Films that contain aluminium: band gap, electron affinity and ionisation energy

In this exercise we look at 10 films that contain aluminium. Their band gap, electron affinity and ionisation energy were calculated with LAK, using VASP 6.6.1, and are listed in the table. Before these calculations, the structures had been relaxed with another method, PBE.

<table>
<tr><th>crystal</th><th>crystal structure</th><th>film</th><th>band gap (eV)</th><th>electron affinity (eV)</th><th>ionisation energy (eV)</th></tr>
<tr><td>Al2SbP(11-20)</td><td>R3m</td><td>16.6 Å</td><td>0.9</td><td>4.0</td><td>4.914</td></tr>
<tr><td>Al2GaSb3(11-20)</td><td>P3m1</td><td>8.8 Å</td><td>1.1</td><td>3.9</td><td>4.933</td></tr>
<tr><td>Al2SbAs(11-20)</td><td>R3m</td><td>10.6 Å</td><td>1.0</td><td>4.2</td><td>5.188</td></tr>
<tr><td>AlGaIn2As4(010)</td><td>Cm</td><td>8.4 Å</td><td>1.6</td><td>3.8</td><td>5.351</td></tr>
<tr><td>AlGa2As3(100)</td><td>I-4m2</td><td>4.1 Å</td><td>2.0</td><td>3.6</td><td>5.627</td></tr>
<tr><td>AlAs(110)</td><td>zinc blende</td><td>16.2 Å</td><td>1.6</td><td>4.1</td><td>5.676</td></tr>
<tr><td>Al3As2P(010)</td><td>Imm2</td><td>18.0 Å</td><td>1.6</td><td>4.2</td><td>5.790</td></tr>
<tr><td>AlB2N3(100)</td><td>Imm2</td><td>8.2 Å</td><td>3.0</td><td>3.0</td><td>5.908</td></tr>
<tr><td>AlInP2(11-20)</td><td>R3m</td><td>4.1 Å</td><td>2.6</td><td>3.5</td><td>6.095</td></tr>
<tr><td>LiAlO2(001)</td><td>P4_12_12</td><td>9.4 Å</td><td>4.4</td><td>2.3</td><td>6.669</td></tr>
</table>

In most cases, a crystal with a larger band gap has a smaller electron affinity. The tendency does not hold for Al3As2P(010) and Al2SbP(11-20): Al3As2P(010) has the larger band gap, 1.6 eV against 0.9 eV, but a larger electron affinity, 4.2 eV against 4.0 eV. For the 5 crystals that contain arsenic, the electron affinity averages 4.0 eV. The other crystals average 3.3 eV.